Listed below are the maximum shift of a host atom, maximum gap near the Fermi level and defect formation energy of 10 oxygen interstitials, as calculated in VASP with PBEsol.

| crystal | crystal structure | defect | max. shift of a host atom (Å) | max. gap near the Fermi level (eV) | defect formation energy (eV) |
|---|---|---|---|---|---|
| HfTi3O8 | P2/m | O interstitial, cell of 25 atoms | 0.282 | 1.9 | 2.325 |
| ScAlN2 | R-3m | O interstitial, cell of 29 atoms | 0.455 | 1.1 | 1.020 |
| Zn4SiSnO8 | I-4 | O interstitial, cell of 29 atoms | 0.462 | 1.2 | 1.591 |
| Al3InSb4 | P-43m | O interstitial, cell of 33 atoms | 0.572 | 0.8 | −2.104 |
| GaInN2 | P3m1 | O interstitial, cell of 37 atoms | 0.608 | 0.4 | 0.304 |
| MgGeN2 | P3m1 | O interstitial, +2% biaxial strain in the (0001) plane, cell of 37 atoms | 0.616 | 0.2 | −0.485 |
| Al2GaBP3N | Amm2 | O interstitial, cell of 33 atoms | 0.679 | 0.3 | −2.271 |
| SrSiO3 | cubic perovskite | O interstitial, cell of 41 atoms | 0.690 | 3.3 | 3.025 |
| LaYNb2O8 | C2 | O interstitial, cell of 25 atoms | 0.707 | 3.1 | 1.261 |
| ZrHfO4 | I4_1md | O interstitial, cell of 25 atoms | 0.719 | 3.5 | 1.115 |

On the whole, the maximum gap near the Fermi level is larger where the defect formation energy is higher. Compared with the O interstitial in ZrHfO4, the O interstitial in HfTi3O8 has the higher defect formation energy (2.325 eV against 1.115 eV) and nevertheless the smaller maximum gap near the Fermi level (1.9 eV against 3.5 eV), contrary to the tendency. The maximum gap near the Fermi level ranges from 0.2 eV for the O interstitial in MgGeN2 to 3.5 eV for the O interstitial in ZrHfO4. The mean maximum gap near the Fermi level is 2.6 eV for the 5 crystals that contain oxygen and 0.6 eV for those that do not. All defects are neutral, and their energies refer to the exchange of atoms with the pure elements.